### Volume per atom, band gap and density of crystals that contain chlorine

The table summarizes the volume per atom, band gap and density computed for 11 crystals that contain chlorine, using the PBE+D3(BJ) method as implemented in CP2K. Mean atomic masses were obtained from the formulae rather than from the calculations.

| crystal | structure | volume per atom (Å³) | band gap (eV) | mean atomic mass (u) | density (g/cm³) |
|---|---|---|---|---|---|
| SrClF | P4/nmm | 20.060 | 6.061 | 47.36 | 3.9 |
| KCl | rock salt | 31.046 | 5.166 | 37.27 | 2.0 |
| CsMgCl3 | P6_3/mmc | 28.678 | 5.127 | 52.71 | 3.1 |
| CsClO3 | R3m | 20.586 | 4.978 | 43.27 | 3.5 |
| RbCl | CsCl type | 30.394 | 4.941 | 60.46 | 3.3 |
| Cs2LiAgCl4 | P4mm | 30.294 | 2.581 | 65.30 | 3.6 |
| CuCl | I4_1/amd | 20.423 | 1.348 | 49.50 | 4.0 |
| AgCl | CsCl type | 19.273 | 0.590 | 71.66 | 6.2 |
| CuCl2 | P4/mmm | 24.953 | 0.000 | 44.82 | 3.0 |
| ZnCdNCl | P3m1 | 19.966 | 0.000 | 56.81 | 4.7 |
| Sn2NClF4 | Pmmm | 21.149 | 0.000 | 45.36 | 3.6 |

Among the crystals listed, KCl exhibits the largest volume per atom, at 31.046 Å³, while AgCl exhibits the smallest, at 19.273 Å³. A larger volume per atom is generally accompanied by a lower density, although the trend is not strict.

This tendency is not followed by RbCl and CuCl2. Although the volume per atom of RbCl is larger (30.394 Å³ against 24.953 Å³), its density of 3.3 g/cm³ is higher than the 3.0 g/cm³ of CuCl2. The higher density of RbCl compared with CuCl2, despite its larger volume per atom, is accounted for by its mean atomic mass, which is 60.46 u against 44.82 u.

It should be kept in mind that such calculations do not show whether every one of these crystals can be made. Some of them exist only on paper.